# Values of volume per atom and formation energy in crystals of space group Amm2 that contain nickel

For 16 crystals of space group Amm2 that contain nickel, we calculated the volume per atom and formation energy with PBEsol, using the unnamed plane-wave code. The results are collected in the table below.

| crystal | volume per atom (Å³) | formation energy (eV/atom) |
|---|---|---|
| Al3CoNiCu | 12.289 | -0.336 |
| Ti3CdNi3Si2 | 13.589 | -0.538 |
| Fe3NiSi2 | 10.609 | -0.354 |
| Fe3Ni5Pt8 | 13.067 | -0.138 |
| LaDyNi2C4 | 12.603 | -0.353 |
| NiPdSi | 12.517 | -0.627 |
| MgZr2In2CdNi4 | 16.531 | -0.276 |
| MnFe3CoNi3 | 11.172 | 0.074 |
| InNiSn | 18.930 | -0.082 |
| FeNi3Si2 | 10.543 | -0.417 |
| Zr2AlIn2CdNi4 | 16.165 | -0.303 |
| Ti3Cd2Ni3Si | 14.409 | -0.357 |
| Ni5RhMo2 | 11.914 | -0.101 |
| Ni2CuAu3Sn2 | 16.267 | -0.020 |
| Al3NiCuRu | 12.982 | -0.364 |
| Ti2CoNiSi2 | 12.671 | -0.867 |

In this table, the formation energy shows no clear dependence on the volume per atom. LaDyNi2C4 and Ti2CoNiSi2 have almost the same volume per atom (12.603 Å³ and 12.671 Å³) but a clearly different formation energy: -0.353 eV/atom against -0.867 eV/atom.